### Calculated mean nearest-neighbour distance and shear modulus for crystals that contain copper

For each of 9 crystals that contain copper, the table gives the mean nearest-neighbour distance and shear modulus as calculated with MACE-MPA-0 in MACE.

```json
[
  {"crystal": "Tl2CuAgS4 (I-4)", "mean nearest-neighbour distance (Å)": 2.417, "shear modulus (GPa)": 14.2},
  {"crystal": "HfZnCu2Se4 (I-42m)", "mean nearest-neighbour distance (Å)": 2.469, "shear modulus (GPa)": 14.8},
  {"crystal": "ZnCuAgSnS4 (I-4)", "mean nearest-neighbour distance (Å)": 2.369, "shear modulus (GPa)": 19.9},
  {"crystal": "Al3CuAg (P3m1)", "mean nearest-neighbour distance (Å)": 2.523, "shear modulus (GPa)": 23.4},
  {"crystal": "Ti2CuIr (P4/mmm)", "mean nearest-neighbour distance (Å)": 2.669, "shear modulus (GPa)": 29.8},
  {"crystal": "Mg3CdCu8 (P-4m2)", "mean nearest-neighbour distance (Å)": 2.622, "shear modulus (GPa)": 39.3},
  {"crystal": "Sc2GaIn3Cu6O12 (P-31m)", "mean nearest-neighbour distance (Å)": 1.929, "shear modulus (GPa)": 40.3},
  {"crystal": "NiCu2Ir (Pmm2)", "mean nearest-neighbour distance (Å)": 2.563, "shear modulus (GPa)": 65.8},
  {"crystal": "Co2Cu (C2/m)", "mean nearest-neighbour distance (Å)": 2.458, "shear modulus (GPa)": 70.2}
]
```

No clear link between the mean nearest-neighbour distance and the shear modulus appears in these data. HfZnCu2Se4 and Co2Cu have nearly the same mean nearest-neighbour distance (2.469 Å and 2.458 Å) but clearly different shear modulus: 14.8 GPa against 70.2 GPa. The largest mean nearest-neighbour distance belongs to Ti2CuIr and the smallest mean nearest-neighbour distance to Sc2GaIn3Cu6O12.